**Table of volume per atom and elastic constant C12 for crystals that contain strontium**

The values below are calculated, not measured. They give the volume per atom and elastic constant C12 of 6 crystals that contain strontium, from PW91 runs in SIESTA.

| crystal | structure | volume per atom (Å³) | C12 (GPa) |
|---|---|---|---|
| SrI2 | fluorite | 43.6 | 10.86 |
| SrBr2 | fluorite | 34.5 | 14.75 |
| SrCl2 | fluorite | 29.1 | 20.21 |
| SrGa2 | P6/mmm | 26.4 | 21.40 |
| SrTi2PbO6 | Fm-3m | 12.3 | 116.26 |
| SrTiO3 | cubic perovskite | 12.2 | 96.27 |

The volume per atom is largest for SrI2 (43.6 Å³) and smallest for SrTiO3 (12.2 Å³). In most cases, a crystal with a larger volume per atom has a lower elastic constant C12. This is a tendency, not a law. Compare SrTi2PbO6 and SrTiO3: volume per atom 12.3 Å³ and 12.2 Å³, elastic constant C12 116.26 GPa and 96.27 GPa. Here the crystal with the larger volume per atom has the higher elastic constant C12, against the trend. In the series SrCl2 29.1 Å³, SrBr2 34.5 Å³, SrI2 43.6 Å³, one element moves down its group. The volume per atom rises at each step.